**A look at volume per atom, formation energy and band gap across crystals that contain magnesium**

This table lists volume per atom, formation energy and band gap for 10 crystals that contain magnesium, all calculated with r2SCAN in the unnamed code.

```
crystal               volume per atom (Å³)  formation energy (eV/atom)  band gap (eV)
Mg2Pb2Te3Se (Pmmm)                   29.69                       −0.73          0.000
Mg2ZnSn2 (P2/c)                      23.77                        0.06          0.000
Mg2HfGeSe6 (R3)                      23.50                       −1.00          0.229
Mg3Cu3SeS5 (P3m1)                    20.50                       −0.88          0.000
MgSnO2 (P4_2mc)                      17.77                       −1.89          1.257
Mg2AlInO5 (P6_3/mmc)                 11.32                       −2.72          3.269
Mg2HfSnO6 (R3)                       11.25                       −2.87          4.678
CaMgSi2O6 (C2/c)                     10.99                       −3.19          5.956
Mg4CdO5 (I4/m)                       10.17                       −2.56          3.122
MgBe7C4 (P-43m)                       7.55                       −0.10          1.335
```

Crystals with a larger band gap mostly have a smaller volume per atom. One exception is Mg2HfSnO6 against MgBe7C4: Mg2HfSnO6 has the larger band gap (4.678 eV versus 1.335 eV), but its volume per atom is larger, 11.25 Å³ versus 7.55 Å³.

Of all the crystals listed, Mg2Pb2Te3Se comes out with the largest volume per atom, 29.69 Å³, while MgBe7C4 has the smallest, 7.55 Å³. Averaged over the 3 crystals that contain selenium, volume per atom comes to 24.56 Å³. For all the others it's 13.26 Å³.